Calculations with LDA in VASP provided the volume per atom, density and band gap of 7 crystals that contain oxygen, which are listed in the table below.

\begin{tabular}{lrrrr}
\hline
crystal & structure & volume per atom (Å³) & density (g/cm³) & band gap (eV) \\
\hline
Si3SnO8 & R3m & 19.241 & 2.4 & 3.231 \\
TiPb2BiO6 & Fm-3m & 13.642 & 9.3 & 0.000 \\
Sr2CaTa3O9 & Cmmm & 12.631 & 7.9 & 0.000 \\
BaTi2PbO6 & Fm-3m & 12.059 & 7.4 & 1.770 \\
ZrGe2SnO6 & R3m & 13.649 & 5.5 & 2.275 \\
Li8SiGeO8 & Amm2 & 8.983 & 2.9 & 4.608 \\
IrRu2MoO8 & Cmm2 & 10.404 & 8.2 & 0.000 \\
\hline
\end{tabular}

The highest density in the table belongs to TiPb2BiO6 (9.3 g/cm³), the lowest to Si3SnO8 (2.4 g/cm³). The density and the band gap tend to move in opposite directions: where the density is higher, the band gap is mostly smaller. One counterexample is Li8SiGeO8, whose density of 2.9 g/cm³ is higher than that of Si3SnO8 (2.4 g/cm³). Its band gap of 4.608 eV is nevertheless larger than the 3.231 eV found for Si3SnO8.